Listed below are 15 crystals of space group P3m1 with their volume per atom and formation energy. These are calculated values, obtained with LDA in SIESTA. I should add that the mean atomic mass comes from the formula, not from the calculations. Volumes obtained with LDA tend to be slightly smaller than measured ones, which makes the densities slightly too high.

| crystal | volume per atom (Å³) | formation energy (eV/atom) | mean atomic mass (u) |
|---|---|---|---|
| ZrHfTiN3 | 10.691 | −2.385 | 59.93 |
| ZnCuO2 | 11.071 | −1.238 | 40.23 |
| CoNiRu2 | 11.793 | 0.126 | 79.94 |
| Ni2SeS | 15.839 | −0.293 | 57.10 |
| W3MoSeS7 | 17.311 | −1.074 | 79.24 |
| TaSnPbC | 20.376 | 0.630 | 129.72 |
| Sc8TeSe3 | 21.911 | −0.980 | 60.35 |
| GaIn2S4 | 23.059 | −0.638 | 61.09 |
| Zn5CdTe3S3 | 24.116 | −0.426 | 76.52 |
| Be2BiI | 25.018 | 0.324 | 88.48 |
| Ga5SbTe7Se2 | 25.425 | −0.211 | 101.43 |
| Zr2Te2SeS | 25.779 | −1.120 | 91.45 |
| ZnCdHg2Te2S2 | 27.478 | −0.320 | 112.29 |
| Bi8Se3S | 29.572 | −0.193 | 161.73 |
| Zn3Pb3Te5Se | 33.561 | −0.178 | 127.89 |

Crystals with a higher mean atomic mass tend, on the whole, to have a larger volume per atom as well. For CoNiRu2 and Sc8TeSe3 the tendency is reversed. The mean atomic mass is 79.94 u for CoNiRu2 and 60.35 u for Sc8TeSe3, while the volume per atom is 11.793 Å³ and 21.911 Å³, so that the volume per atom of CoNiRu2 is smaller despite its higher mean atomic mass. A further exception concerns TaSnPbC and Be2BiI: TaSnPbC has the higher mean atomic mass of the two (129.72 u against 88.48 u), yet its volume per atom is smaller than that of Be2BiI (20.376 Å³ against 25.018 Å³). Of the crystals in the table, 6 contain tellurium. Their mean volume per atom is 26.378 Å³, while that of the others is 18.303 Å³.